# Table of band gaps for crystals of space group R-3m that contain nitrogen

Using Elk 10.4.9 and PBE, we calculated the band gaps for 11 crystals of space group R-3m that contain nitrogen, and the table shows the results. One property here is not a result of the calculations at all: the mean atomic mass follows from the formula alone.

| crystal | mean atomic mass (u) | band gap (eV) |
|---|---|---|
| Y2CN | 51 | 0.000 |
| Mo3N2 | 63 | 0.000 |
| In2CN | 64 | 0.000 |
| TiTaN2 | 64 | 0.000 |
| TaMoN2 | 76 | 0.000 |
| ScAlN2 | 25 | 0.790 |
| GaN | 42 | 0.855 |
| ScGaN2 | 36 | 1.469 |
| ScInN2 | 47 | 1.870 |
| GaAlN2 | 31 | 2.159 |
| ZnSiN2 | 30 | 2.167 |

Look down the table and a trend appears: crystals whose band gap is larger usually have a mean atomic mass that is lower. Compare ScInN2 with ScAlN2. ScInN2 has a larger band gap, 1.870 eV against 0.790 eV, and still its mean atomic mass, at 47 u, is higher than that of ScAlN2, at 25 u. The series ScAlN2 0.790 eV, ScGaN2 1.469 eV, ScInN2 1.870 eV changes just one element, moving down a group, and the band gap increases at every step. With PBE, calculated band gaps are usually lower than the measured ones.